Below are 15 films that contain silver. For each one, the table shows the density of states near the Fermi level and work function that come out of our r2SCAN calculations in GPAW 26.7.0. The geometry comes from another method: we relax each crystal structure with PBEsol before computing anything else.

```
crystal           crystal structure                     film  DOS within 0.2 eV of the Fermi level (states/eV per atom)  work function (eV)
Ag2Au(111)                        –   7 Å, Ag at the surface                                                      0.297               4.622
Ag2Au3(111)                       –  12 Å, Ag at the surface                                                      0.270               4.545
CuAg2Sb(010)                 Pmn2_1                   10.3 Å                                                      0.258               4.521
AlAg(11-20)                    R-3m                    8.7 Å                                                      0.389               4.433
Al2CuAg(110)                   P4mm                    9.9 Å                                                      0.411               4.425
Al9Cu7Ag2(10-10)                  –   7 Å, Ag at the surface                                                      0.284               4.321
NiCu3Ag2(100)                  C2/m                   15.9 Å                                                      0.446               4.308
AgIrGe2(100)                 Pmn2_1                    7.4 Å                                                      0.355               4.268
InAg2(0001)                       –   8 Å, Ag at the surface                                                      0.346               4.174
In6CuAg(110)                   C2/m                    7.8 Å                                                      0.397               4.140
MgAg(110)                 CsCl type                   13.9 Å                                                      0.343               4.095
Al3Ag(111)               Cu3Au type                   11.6 Å                                                      0.394               4.007
Ti4CuAg(110)                 P4/mmm                    6.2 Å                                                      1.600               3.993
Zr2Ag(001)                   I4/mmm                   17.9 Å                                                      0.934               3.767
ScAg(110)                         –   7 Å, Sc at the surface                                                      1.048               3.605
```

If we scan the density of states near the Fermi level column, Ti4CuAg(110) comes out on top and CuAg2Sb(010) ends up at the bottom. Density of states near the Fermi level and work function tend to pull in opposite directions here: a higher density of states near the Fermi level usually comes with a smaller work function. Compare Al2CuAg(110) with MgAg(110). With 0.411 states/eV per atom against 0.343 states/eV per atom, Al2CuAg(110) has the higher density of states near the Fermi level, yet its work function of 4.425 eV comes out larger than the 4.095 eV we find for MgAg(110).